## Data set: crystals of space group Im-3m that contain silicon and their longitudinal speed of sound and volume per atom

Below are 6 crystals of space group Im-3m that contain silicon. Their longitudinal speed of sound and volume per atom were computed at the PBEsol level with VASP.

| crystal | longitudinal speed of sound (km/s) | volume per atom (Å³) |
|---|---|---|
| Ca12SiSn3O4 | 5.955 | 21.4 |
| RuOs3Si4 | 6.144 | 12.6 |
| Ca12Si3SnO4 | 6.662 | 20.7 |
| Ru3OsSi4 | 6.686 | 12.4 |
| Al3Ru4Si | 6.984 | 12.9 |
| AlRu4Si3 | 7.070 | 12.4 |

Two crystals can match in the longitudinal speed of sound and still differ in the volume per atom. For Ca12Si3SnO4 and Ru3OsSi4 the longitudinal speeds of sound are 6.662 km/s and 6.686 km/s. The volumes per atom are 20.7 Å³ and 12.4 Å³. There is a general trend between the longitudinal speed of sound and the volume per atom. It is not strict, but a higher longitudinal speed of sound mostly means a smaller volume per atom. An example against the trend is Ca12Si3SnO4 compared with RuOs3Si4. With 6.662 km/s against 6.144 km/s, Ca12Si3SnO4 has the higher longitudinal speed of sound. Its volume per atom, however, is larger: 20.7 Å³ against 12.6 Å³.